# Crystals of space group P4/mmm and their elastic constant C33 and shear modulus

This table covers 12 crystals of space group P4/mmm. It gives their elastic constant C33 and shear modulus, calculated with PBEsol. The program was the unnamed code.

| crystal | C33 (GPa) | shear modulus (GPa) |
|---|---|---|
| In6Rh | 62.3 | 5.27 |
| HgPbSeS | 137.8 | 23.25 |
| NbCu2Pt | 191.7 | 24.35 |
| ZrVSi2 | 311.2 | 36.39 |
| Ti3AlRu2 | 190.6 | 80.00 |
| NbAl6W | 285.8 | 91.44 |
| GaRh5P | 345.4 | 92.61 |
| Ba2TaGaO6 | 221.3 | 102.78 |
| Ba2HfTiO6 | 328.6 | 110.49 |
| PdRu | 373.5 | 127.56 |
| ZrVN2 | 551.5 | 156.18 |
| ZrCrCN | 447.9 | 157.07 |

The elastic constant C33 and the shear modulus tend to rise together. A higher elastic constant C33 usually comes with a higher shear modulus. Compare ZrVSi2 and Ba2TaGaO6. The elastic constant C33 of ZrVSi2 is higher: 311.2 GPa against 221.3 GPa. But its shear modulus is lower: 36.39 GPa against 102.78 GPa. The shear modulus is highest for ZrCrCN, 157.07 GPa, and lowest for In6Rh, 5.27 GPa.